All values of minimum direct gap and ionisation energy in this table come from WC calculations performed with Quantum ESPRESSO on 9 films with (001) faces. Structural relaxation had been carried out separately with PBEsol, prior to the calculations reported here.

\begin{tabular}{lrrrr}
\hline
crystal & crystal structure & film & minimum direct gap (eV) & ionisation energy (eV) \\
\hline
TiO2(001) & I4\_1/amd & 12.0 Å & 1.82 & 6.17 \\
Si(001) & diamond & 6.8 Å, H-capped & 1.56 & 5.25 \\
ZrTiO4(001) & P2/c & 10.2 Å & 2.32 & 6.11 \\
SiGe2Br(001) & – & 10 Å, H-capped, Br at the surface & 0.59 & 5.36 \\
RbF(001) & rock salt & 14.0 Å & 5.02 & 5.74 \\
SiGe2H(001) & – & 10 Å, H-capped, H at the surface & 0.83 & 4.56 \\
Ba2PbO4(001) & I4/mmm & 19.9 Å & 1.49 & 4.02 \\
HfO2(001) & rutile & 11.2 Å & 3.57 & 5.45 \\
YNbO4(001) & P2/c & 10.5 Å & 3.59 & 7.20 \\
\hline
\end{tabular}

At the upper end of the range of ionisation energy lies YNbO4(001) with 7.20 eV, and at the lower end Ba2PbO4(001) with 4.02 eV. There is a general tendency for the ionisation energy to be higher where the minimum direct gap is larger. An exception is RbF(001): its minimum direct gap (5.02 eV) is larger than that of TiO2(001) (1.82 eV), yet its ionisation energy, 5.74 eV, is lower than that of TiO2(001) (6.17 eV). Despite nearly equal minimum direct gap (3.57 eV for HfO2(001), 3.59 eV for YNbO4(001)), these two crystals differ clearly in ionisation energy (5.45 eV and 7.20 eV).